Crystals that contain nitrogen: mean nearest-neighbour distance and density

The table lists the mean nearest-neighbour distance and density of 9 crystals that contain nitrogen, all calculated with r2SCAN+SOC in VASP.

```
crystal    structure  mean nearest-neighbour distance (Å)  density (g/cm³)
GaB2PN2         P3m1                               1.6526             4.26
InB2PN2         P3m1                               1.6694             4.86
Sc2AlInN4     P4/mmm                               2.1062             5.36
TiN        rock salt                               2.1202             5.39
Sc2AlGaN4     P4/mmm                               2.1412             4.88
HfTi4CN4         R3m                               2.1494             7.21
ZrMoN2         P-6m2                               2.1908             8.14
HfMoN2         P-6m2                               2.1929            11.69
HfN        rock salt                               2.2561            13.92
```

A higher density usually goes with a larger mean nearest-neighbour distance, although the trend is not strict. Sc2AlInN4 and Sc2AlGaN4 run against this trend: Sc2AlInN4 has the higher density (5.36 g/cm³ against 4.88 g/cm³), yet its mean nearest-neighbour distance is smaller, 2.1062 Å against 2.1412 Å.

The calculations say nothing about whether each of these crystals can be made, and some remain purely on paper.